Using VASP with PBE, I obtained the Poisson's ratio, elastic constant C12, elastic constant C11 and mean nearest-neighbour distance of 6 crystals that contain indium, listed in the table below.

```
crystal,structure,Poisson's ratio,C12 (GPa),C11 (GPa),mean nearest-neighbour distance (Å)
AlGa3InSb5,R3m,0.26,26.98,79.9,2.7075
Al4InAs2P3,R3m,0.26,44.50,132.0,2.4175
GaIn3As4,P-43m,0.27,38.43,76.2,2.5815
LiIn2Pd,Heusler,0.33,60.30,81.2,2.8757
ScInO3,cubic perovskite,0.36,71.20,229.7,2.2010
YInN2,P-4m2,0.36,60.01,185.8,2.2293
```

I obtain the largest mean nearest-neighbour distance for LiIn2Pd, with 2.8757 Å, and the smallest for ScInO3, with 2.2010 Å. Looking at the elastic constants C11 and mean nearest-neighbour distances together, a higher elastic constant C11 is mostly accompanied by a smaller mean nearest-neighbour distance. The tendency does not hold for LiIn2Pd and GaIn3As4. The elastic constant C11 of LiIn2Pd is higher (81.2 GPa, against 76.2 GPa for GaIn3As4). Its mean nearest-neighbour distance is larger (2.8757 Å, against 2.5815 Å).